Below are the band gap and electron affinity of 17 films with (010) faces. All values were calculated with PBEsol, using Quantum ESPRESSO.

| crystal | crystal structure | film | band gap (eV) | electron affinity (eV) |
|---|---|---|---|---|
| Hf3Sn3Se4O8(010) | – | 7 Å, Se at the surface | 0.529 | 5.264 |
| Al3Ga2P5(010) | Cm | 5.8 Å | 0.388 | 5.202 |
| Al2In2As3P(010) | Cm | 6.2 Å | 0.351 | 4.853 |
| Ta2O5(010) | – | 13 Å, O at the surface | 0.945 | 4.704 |
| ZnCd3Se3S(010) | Cm | 8.3 Å | 1.700 | 4.165 |
| AlGa2N3(010) | Immm | 6.2 Å | 0.434 | 4.163 |
| Ga3SbAsP(010) | Cm | 8.1 Å | 0.861 | 4.070 |
| AlGaInAs3(010) | Cm | 8.2 Å | 1.048 | 4.048 |
| ZnCdHgTe3(010) | Imm2 | 9.0 Å | 1.119 | 3.929 |
| ZrTiO4(010) | P2_1/m | 5.4 Å | 3.466 | 3.891 |
| Ga2InAsP2(010) | Cm | 4.0 Å | 1.689 | 3.706 |
| MgHf2O5(010) | Cmcm | 10.3 Å | 3.465 | 3.649 |
| BaSeS(010) | Cc | 4.8 Å | 1.690 | 3.607 |
| LaNbO4(010) | C2/c | 11.4 Å | 3.642 | 3.241 |
| Ba2TaBiO6(010) | C2/m | 12.1 Å | 2.469 | 2.724 |
| HfO2(010) | P2_12_12 | 7.7 Å | 1.950 | 1.833 |
| YScO3(010) | P2_1/m | 7.5 Å | 3.379 | 1.499 |

Highest value of band gap: LaNbO4(010), 3.642 eV. Lowest value: Al2In2As3P(010), 0.351 eV. Crystals with a larger electron affinity mostly have a smaller band gap. An exception: ZrTiO4(010), with a larger electron affinity than HfO2(010) (3.891 eV against 1.833 eV), has a band gap of 3.466 eV, which is larger than the 1.950 eV of HfO2(010). ZnCd3Se3S(010) and AlGaInAs3(010) deviate too: the larger electron affinity belongs to ZnCd3Se3S(010) (4.165 eV, against 4.048 eV for AlGaInAs3(010)), but so does the larger band gap (1.700 eV, against 1.048 eV). Mean band gap: 0.555 eV for the 4 crystals that contain aluminium, 2.070 eV for the rest.